I calculated the work function and density of states near the Fermi level for 17 films that contain germanium with LDA, using SIESTA 5.4.2, and put the results in the table below. For the geometries, I used structures that had already been relaxed with PBEsol, a different method.

| crystal | crystal structure | film | work function (eV) | DOS within 0.2 eV of the Fermi level (states/eV per atom) |
|---|---|---|---|---|
| NiPdGe2(100) | Pmn2_1 | 3.5 Å | 5.0 | 0.611 |
| Si3Ge2C(11-20) | P3m1 | 5.5 Å | 4.9 | 0.428 |
| FeCo2Ge(110) | Heusler | 6.0 Å | 4.9 | 0.779 |
| NbWGe4(110) | C2/m | 6.2 Å | 4.8 | 0.631 |
| CoPdGe2(001) | P2_1 | 4.9 Å | 4.8 | 0.718 |
| Ni2SiGe(100) | P2_1 | 13.7 Å | 4.7 | 0.409 |
| V2CoRuGe2(100) | Pmn2_1 | 5.7 Å | 4.6 | 1.083 |
| CoRuSiGe(100) | P2_1 | 13.9 Å | 4.5 | 0.622 |
| W3Si5Ge(010) | Fmm2 | 13.7 Å | 4.5 | 0.462 |
| ZrPtGe2(100) | Pmn2_1 | 6.1 Å | 4.5 | 0.476 |
| HfPtGe2(100) | Pmn2_1 | 7.6 Å | 4.5 | 0.556 |
| NiGe(001) | Pnma | 5.7 Å | 4.5 | 0.552 |
| Pd2SiGe(010) | Pmc2_1 | 6.2 Å | 4.5 | 0.460 |
| TiGeSb(100) | P4/nmm | 3.7 Å | 4.4 | 0.894 |
| VGe2(0001) | P6_222 | 4.4 Å | 4.3 | 0.958 |
| HfTa2Si4Ge2(001) | – | 13 Å, Si at the surface | 4.3 | 0.490 |
| Y2Ni2Ge(100) | – | 8 Å, Ni at the surface | 3.3 | 0.721 |

I don't see any clear relation between the density of states near the Fermi level and the work function in this table. Averaged over the 6 crystals that contain silicon, the density of states near the Fermi level is 0.478 states/eV per atom, compared with 0.725 states/eV per atom for the others.